This table collects effective electron mass and band gap for 6 crystals of space group P2_1/c, each calculated with LDA in CP2K. The crystal structures were relaxed beforehand with PBEsol.

| crystal | electron mass (mₑ) | band gap (eV) |
|---|---|---|
| YCuSe2 | 0.21 | 0.802 |
| CsHSO4 | 0.51 | 5.385 |
| ZrS2 | 0.53 | 0.443 |
| La2ScInO6 | 0.57 | 3.586 |
| ZrO2 | 1.39 | 3.452 |
| FeAsS | 2.72 | 0.753 |

At the top of the range in band gap stands CsHSO4 with 5.385 eV. At the bottom stands ZrS2 with 0.443 eV. No clear trend links effective electron mass to band gap in this set. For the 3 entries that contain oxygen, the mean band gap comes to 4.141 eV, while the rest come to 0.666 eV.